This section reports Poisson's ratio, longitudinal speed of sound and estimated Vickers hardness of 9 crystals with the zinc-blende structure, computed with PET-OMat-S in UPET.

```json
[
  {"crystal": "InSb", "Poisson's ratio": 0.309, "longitudinal speed of sound (km/s)": 3.320, "estimated Vickers hardness (GPa)": 2.47},
  {"crystal": "AlSb", "Poisson's ratio": 0.260, "longitudinal speed of sound (km/s)": 4.611, "estimated Vickers hardness (GPa)": 4.26},
  {"crystal": "GaSb", "Poisson's ratio": 0.228, "longitudinal speed of sound (km/s)": 4.028, "estimated Vickers hardness (GPa)": 4.54},
  {"crystal": "SiSn", "Poisson's ratio": 0.217, "longitudinal speed of sound (km/s)": 4.817, "estimated Vickers hardness (GPa)": 5.52},
  {"crystal": "GaAs", "Poisson's ratio": 0.233, "longitudinal speed of sound (km/s)": 4.674, "estimated Vickers hardness (GPa)": 5.79},
  {"crystal": "AlP", "Poisson's ratio": 0.257, "longitudinal speed of sound (km/s)": 7.945, "estimated Vickers hardness (GPa)": 7.21},
  {"crystal": "SnC", "Poisson's ratio": 0.204, "longitudinal speed of sound (km/s)": 5.968, "estimated Vickers hardness (GPa)": 13.23},
  {"crystal": "BAs", "Poisson's ratio": 0.144, "longitudinal speed of sound (km/s)": 7.500, "estimated Vickers hardness (GPa)": 17.99},
  {"crystal": "SiC", "Poisson's ratio": 0.160, "longitudinal speed of sound (km/s)": 12.007, "estimated Vickers hardness (GPa)": 28.01}
]
```

A higher Poisson's ratio mostly goes with a lower estimated Vickers hardness in this set. The tendency does not hold for AlP compared with GaSb. With a higher Poisson's ratio (0.257, against 0.228 for GaSb), AlP has a higher estimated Vickers hardness, 7.21 GPa against 4.54 GPa. For the 3 crystals in the table that contain antimony, the Poisson's ratio averages 0.266. The remaining crystals average 0.203.